For 8 crystals of space group Pmmn, the volume per atom and maximum atomic spin moment listed here were calculated with PBE+U, using VASP 6.6.1. The mean atomic mass in the table is not a result of the calculations but follows from the formula. As with any calculations of this type, they do not establish that all of these crystals can be made, and some exist only on paper.

| crystal | volume per atom (Å³) | max. spin moment of an atom (μB) | mean atomic mass (u) |
|---|---|---|---|
| BaVCr2O7 | 15.50 | 2.1 | 36.8 |
| BaV3O7 | 15.68 | 1.1 | 36.6 |
| EuTi4O9 | 13.36 | 6.7 | 34.8 |
| BaTi2Mn2O9 | 12.28 | 3.1 | 34.8 |
| RbKV2F8 | 15.79 | 1.9 | 31.5 |
| SrTi2Mn2O9 | 12.01 | 3.1 | 31.2 |
| CaVMn2O7 | 13.35 | 2.9 | 28.4 |
| CaTi2Mn2O9 | 12.48 | 3.0 | 27.8 |

The volume per atom ranges from 12.01 Å³ for SrTi2Mn2O9 to 15.79 Å³ for RbKV2F8. Broadly, the volume per atom and the maximum atomic spin moment move in opposite directions, with some exceptions. One exception is EuTi4O9: its volume per atom is larger than that of CaTi2Mn2O9 (13.36 Å³ against 12.48 Å³), yet its maximum atomic spin moment, 6.7 μB, is larger than that of CaTi2Mn2O9, 3.0 μB.